**A look at maximum atomic spin moments in crystals that contain antimony**

Calculations with PBE, run in FLEUR MaX-R8.1, supplied the maximum atomic spin moments of the 6 crystals that contain antimony collected in the table below. The crystal structures used here had previously been brought to equilibrium with LDA. The mean atomic mass does not come from the calculations at all but simply from the composition in the formula.

| crystal | structure | max. spin moment of an atom (μB) | mean atomic mass (u) |
|---|---|---|---|
| MnNi2Sb | P4_2/mmc | 3.51 | 74 |
| LaMn2BiSb | P3m1 | 3.49 | 116 |
| CaMn2BiSb | P3m1 | 3.46 | 96 |
| MnNi2Sb | Heusler | 3.32 | 74 |
| MnSiSb2 | P3m1 | 3.28 | 82 |
| CrSb | NiAs type | 2.46 | 87 |

In this set of crystals, the maximum atomic spin moment does not appear to depend in any clear way on the mean atomic mass.